## Calculated lattice parameter b, volume per atom and degree of spin polarisation near the Fermi level of crystals of space group P2/m that contain nitrogen

This table holds calculated lattice parameter b, volume per atom and degree of spin polarisation near the Fermi level for 8 crystals of space group P2/m that contain nitrogen, obtained with PBE in VASP 6.6.1.

```
crystal    b (Å)  volume per atom (Å³)  degree of spin polarisation (%)
HfCr2AlN4  3.041                   9.6                             81.5
CrMo3N4    2.830                   9.6                              1.9
MnMo3N4    2.838                   9.7                              0.0
HfTiCr2N4  3.086                   9.7                             70.3
FeMo3N4    2.844                   9.8                              1.6
ZrHfCr2N4  3.159                  10.3                             81.5
Hf2TiCrN4  3.140                  10.5                             14.7
Hf2TiVN4   3.128                  10.6                              7.7
```

On the whole, the lattice parameter b rose with the volume per atom, though not in every case. This did not hold for MnMo3N4 and HfCr2AlN4. MnMo3N4 had a larger volume per atom (9.7 Å³, against 9.6 Å³ for HfCr2AlN4), and yet its lattice parameter b was smaller: 2.838 Å against 3.041 Å.